Crystals that contain aluminium, calculated minimum optical phonon frequency, maximum zone-centre phonon frequency without LO shift and volume per atom

SevenNet 0.13.0 calculations with SevenNet-l3i5 give the minimum optical phonon frequency, maximum zone-centre phonon frequency without LO shift and volume per atom listed here for 14 crystals that contain aluminium.

\begin{tabular}{lrrr}
\hline
crystal & min. optical phonon at Γ (cm⁻¹) & max. phonon at Γ, no LO shift (cm⁻¹) & volume per atom (Å³) \\
\hline
AlGaIn2Sb4 (Pmm2) & 36.4 & 262.6 & 33.151 \\
YSc3AlInP6 (Pmm2) & -141.1 & 327.5 & 19.517 \\
Na4VAlO6 (F222) & -111.8 & 649.8 & 10.678 \\
SrTiAl2O6 (P4/mmm) & -370.2 & 983.7 & 10.000 \\
Al3Mo2 (Fmmm) & -104.6 & 357.2 & 15.886 \\
AlGaPN (Pmc2\_1) & 81.7 & 565.8 & 15.214 \\
VAl (P4/mmm) & 236.3 & 307.3 & 14.311 \\
Al3BiO6 (Cm) & 70.8 & 753.2 & 12.164 \\
LaAl2FeO6 (P4/mmm) & -359.7 & 919.1 & 10.343 \\
SrLaAlO4 (I4mm) & 107.9 & 624.9 & 12.935 \\
Sc2AlIn3N6 (Pm) & 95.2 & 627.8 & 11.892 \\
Lu3AlO6 (Pm) & -215.6 & 697.5 & 13.054 \\
Al4SbAs3 (Amm2) & 64.9 & 345.7 & 25.472 \\
AlNiPtIr (R3m) & 58.5 & 379.6 & 13.957 \\
\hline
\end{tabular}

Crystals with a higher maximum zone-centre phonon frequency without LO shift mostly have a smaller volume per atom. An exception: Al3Mo2 has a higher maximum zone-centre phonon frequency without LO shift than VAl (357.2 cm⁻¹ against 307.3 cm⁻¹), while its volume per atom is larger (15.886 Å³ against 14.311 Å³). Volume per atom ranges from 10.000 Å³ for SrTiAl2O6 to 33.151 Å³ for AlGaIn2Sb4. 3 crystals here contain indium. Their volume per atom averages 21.520 Å³, against 14.001 Å³ for the others. The table lists imaginary phonon frequencies as negative numbers. Any negative value shows that this form of the structure is not stable. These results say nothing about whether every listed crystal can be made, and some have never existed outside of paper.